### Data set on crystals of two elements, with density of states near the Fermi level and Fermi velocity

This entry records density of states near the Fermi level and Fermi velocity of 9 crystals of two elements. The values were calculated with PBE, using Elk. Unlike the other columns, the mean atomic mass followed directly from the formula.

```
crystal	mean atomic mass (u)	DOS within 0.2 eV of the Fermi level (states/eV per atom)	mean Fermi velocity (×10⁵ m/s)
CoSi2 (I4/mmm)	38	0.36	5.79
TaAl3 (Cu3Au type)	65	0.56	5.63
Ca3In (Fm-3m)	59	0.69	4.23
TiMo (CsCl type)	72	1.79	4.04
NbMo2 (Fmmm)	95	0.55	7.56
ZrN (rock salt)	53	0.34	10.08
RuSi2 (fluorite)	52	0.77	5.40
La3Tl (Cu3Au type)	155	1.49	2.76
MgAg (CsCl type)	66	0.29	12.62
```

In density of states near the Fermi level, the table spanned 0.29 states/eV per atom (MgAg) to 1.79 states/eV per atom (TiMo). On the whole, a higher Fermi velocity went with a lower density of states near the Fermi level in this table. The comparison of TiMo with La3Tl ran the other way. With 4.04 ×10⁵ m/s against 2.76 ×10⁵ m/s, TiMo had the higher Fermi velocity, yet its density of states near the Fermi level of 1.79 states/eV per atom was higher than the 1.49 states/eV per atom of La3Tl.